### Volume per atom and density, computed for crystals of space group P6mm

This table covers 8 crystals of space group P6mm. Their volume per atom and density were calculated with PBE using VASP 6.6.1. Being fixed by the formula, the mean atomic mass is listed for reference and was not calculated.

```
crystal     mean atomic mass (u)  volume per atom (Å³)  density (g/cm³)
Mg2Cd3Te                   85.57                 26.14            5.436
IrRuSi3                    75.51                 18.34            6.837
GaSb5                     113.09                 30.78            6.101
NaHf3NbBi3                159.79                 29.25            9.071
Al5P2                      28.12                 16.64            2.806
SiGe3Sn2                   80.57                 24.70            5.416
Sc2NF3                     26.82                 11.69            3.810
Al3B2Sb                    37.39                 21.79            2.849
```

A higher mean atomic mass goes, on the whole, with a larger volume per atom. Compared with Al3B2Sb, IrRuSi3 has a higher mean atomic mass, 75.51 u against 37.39 u. Even so, its volume per atom of 18.34 Å³ is smaller than that of Al3B2Sb, 21.79 Å³. The volume per atom ranges from 11.69 Å³ for Sc2NF3 to 30.78 Å³ for GaSb5.